Listed below are the density of states near the Fermi level and work function of 13 films with (001) faces, as calculated with PBEsol in GPAW. The structures used here come from an earlier relaxation with PBE.

```
crystal,crystal structure,film,DOS within 0.2 eV of the Fermi level (states/eV per atom),work function (eV)
CdSe(001),rock salt,8.6 Å,0.203,5.139
Fe(001),–,"9 Å, Fe at the surface",0.885,4.400
PdSi(001),P2_13,9.8 Å,0.379,4.671
Ni3Si2Ge(001),–,"8 Å, Ge at the surface",0.377,4.585
CuS(001),Cmcm,5.5 Å,0.735,4.833
KNiS2(001),C2/c,10.2 Å,0.795,4.838
TiSi(001),Pnma,10.0 Å,0.863,4.134
SnTeS(001),F-43m,16.9 Å,0.279,5.050
Ta2NbGe6(001),C222,6.8 Å,0.951,4.447
ZrTe(001),Pnma,10.5 Å,0.905,3.848
Ga2FeCo3As2(001),–,"9 Å, Fe at the surface",0.918,4.385
PtSi(001),Pnma,9.0 Å,0.401,4.853
CoNiSiGe(001),P2_1,9.2 Å,0.483,4.548
```

The density of states near the Fermi level and the work function tend to move in opposite directions: where the density of states near the Fermi level is higher, the work function is usually smaller. This does not hold for KNiS2(001) and Ni3Si2Ge(001). The density of states near the Fermi level of KNiS2(001) is higher (0.795 states/eV per atom against 0.377 states/eV per atom), but its work function of 4.838 eV is larger than the 4.585 eV of Ni3Si2Ge(001). The work function is largest for CdSe(001) (5.139 eV) and smallest for ZrTe(001) (3.848 eV). The mean work function is 4.907 eV for the 3 crystals that contain sulfur and 4.501 eV for all others.